All values in the table come from MACE-MPA-0 calculations in MACE, and they cover the Debye temperature, longitudinal speed of sound and Young's modulus of 17 crystals of space group C2 that contain phosphorus.

```
crystal        elastic Debye temperature (K)  longitudinal speed of sound (km/s)  Young's modulus (GPa)
GaWP                                  343.16                                 4.9                    181
Zn3SiGe2P6                            372.13                                 5.7                     92
Ga3InB2P6                             403.81                                 5.7                    106
Mg2SiSnP4                             363.09                                 6.3                     74
MgCdSi2As2P2                          317.04                                 5.5                     71
Al2GaIn3As4P2                         283.67                                 4.8                     74
Al3AsP2O12                            447.66                                 4.9                     63
Mg2Ge2Sb3P                            192.25                                 3.9                     36
Al8Sb4As3P                            315.76                                 5.2                     79
Ta3NbP4                               468.08                                 6.1                    317
AuBiP2O7                              251.26                                 3.8                     54
FeCuP2O7                              413.02                                 5.8                     81
Al2Ga3InP6                            403.80                                 6.2                    106
AlAgAs2P2                             226.89                                 3.7                     42
Mg2Ge2AsP3                            312.02                                 5.5                     62
Mg2Ge2As3P                            269.14                                 4.8                     56
TaNb3P4                               511.63                                 6.8                    293
```

Crystals with a higher Young's modulus mostly have a higher Debye temperature as well, though not in every case. GaWP doesn't follow this. Its Young's modulus is higher than that of Al3AsP2O12 (181 GPa against 63 GPa), yet its Debye temperature, 343.16 K, is lower than the 447.66 K of Al3AsP2O12. Although Al3AsP2O12 and Mg2Ge2AsP3 are nearly matched in Young's modulus (63 GPa and 62 GPa), their Debye temperature is quite different, 447.66 K for Al3AsP2O12 and 312.02 K for Mg2Ge2AsP3. Of all the crystals here, Ta3NbP4 has the highest Young's modulus (317 GPa) and Mg2Ge2Sb3P the lowest (36 GPa).